The band gap and formation energy of crystals that contain calcium from calculation

Here we turn to 10 crystals that contain calcium. Their band gap and formation energy, as listed in the table, come from calculations with PBEsol performed in ABINIT. With PBEsol, calculated band gaps usually fall below the measured values.

```
crystal               band gap (eV)  formation energy (eV/atom)
CaMg4Sc (P-6m2)               0.000                      −0.022
BaCaTi2O6 (Amm2)              2.078                      −3.212
CaSi2 (R-3m)                  0.000                      −0.425
CaSi2 (P6/mmm)                0.000                      −0.373
CaYbMg4 (P-6m2)               0.000                      −0.094
Ca2Ge (antifluorite)          0.512                      −0.620
Ca2MgSe3 (Immm)               2.134                      −1.764
Ca3PN (Pnma)                  1.169                      −1.146
Ca2SO (Pmma)                  0.893                      −2.345
CaPb3 (Cu3Au type)            0.000                      −0.362
```

Where the band gap is larger, the formation energy is usually lower. A comparison of Ca2MgSe3 with BaCaTi2O6 runs the other way. With 2.134 eV against 2.078 eV, the band gap of Ca2MgSe3 is larger, while its formation energy, −1.764 eV/atom against −3.212 eV/atom, is higher.